# Computed minimum direct gaps for crystals of space group R-3m

Below are 12 crystals of space group R-3m. Their minimum direct gaps were calculated with r2SCANh. The program was VASP 6.6.1. Structure relaxation was done separately, with PBEsol. The mean atomic mass comes from the formula alone. No calculation was needed for it.

| crystal | mean atomic mass (u) | minimum direct gap (eV) |
|---|---|---|
| Zn2Al3InO8 | 32 | 4.5 |
| Sr2BBrN2 | 49 | 4.1 |
| Sr2CuBrO2 | 58 | 3.8 |
| RbLuSe2 | 105 | 3.8 |
| RbLaSe2 | 96 | 3.5 |
| LiCoO2 | 24 | 3.4 |
| RbScSe2 | 72 | 3.1 |
| Al4C3 | 21 | 3.0 |
| AgHF2 | 37 | 2.9 |
| CuPb2BrO2 | 98 | 2.8 |
| Sc3Al2N5 | 26 | 2.6 |
| Zr2TeS3 | 68 | 0.2 |

There is no clear link between the minimum direct gap and the mean atomic mass in this set. The largest minimum direct gap in the table belongs to Zn2Al3InO8, at 4.5 eV. The smallest belongs to Zr2TeS3, at 0.2 eV.

These calculations do not settle whether each crystal can be made. Several may exist only on paper.